Crystals that contain tungsten: formation energy, density and mean nearest-neighbour distance from calculation

We calculated the formation energy, density and mean nearest-neighbour distance of 6 crystals that contain tungsten using PBEsol as implemented in VASP 6.6.1. The table below collects the values. The mean atomic mass in the table was not a result of the calculations. It followed directly from the chemical formula.

```
crystal	structure	formation energy (eV/atom)	mean atomic mass (u)	density (g/cm³)	mean nearest-neighbour distance (Å)
Hf3W2MoC3N3	P31m	-0.7408	89.8	13.6	2.199
CoRuWMo	Pmmm	0.0305	109.9	13.5	2.663
CrW2Mo5N8	Pm	-0.5805	63.2	10.9	2.124
W2MoSi3C3	I4mm	0.2863	64.9	9.5	1.995
Hf2WMoSi8	Cmm2	-0.4561	71.8	8.2	2.621
Li2WGeSe6	R3	-0.4445	74.4	5.7	2.462
```

Broadly, the crystals with the higher mean atomic masses were also those with the larger mean nearest-neighbour distances. One exception was Hf3W2MoC3N3 compared with Hf2WMoSi8. Its mean atomic mass was higher, at 89.8 u versus 71.8 u, but its mean nearest-neighbour distance, at 2.199 Å, was smaller than the 2.621 Å of Hf2WMoSi8. The mean nearest-neighbour distance ranged from 1.995 Å for W2MoSi3C3 to 2.663 Å for CoRuWMo.

These results did not reveal which crystals could be made in practice. Some of them existed only on paper.